## Calculated band gap, elastic constant C12 and elastic constant C11 for crystals of space group P-62m

For this exercise we calculated the band gap, elastic constant C12 and elastic constant C11 of 6 crystals of space group P-62m with PBEsol, using GPAW 26.7.0, and collected the results in the table.

```
crystal	band gap (eV)	C12 (GPa)	C11 (GPa)
W6Si2Ge	0.0	325	275
Ta2NbP3	0.0	122	302
Zr3Ti3SiGe2	0.0	76	260
LiY3Se2S3	2.1	49	57
LiY3Te2S3	1.5	41	48
BaCl2	4.4	33	61
```

Crystals with a larger band gap mostly have a lower elastic constant C12, although this is a tendency rather than a strict rule. Compare LiY3Se2S3 with LiY3Te2S3. Although LiY3Se2S3 has the larger band gap of the two (2.1 eV against 1.5 eV), its elastic constant C12 of 49 GPa is higher than the 41 GPa of LiY3Te2S3.

As a rule, PBEsol gives band gaps that are smaller than those found in measurements.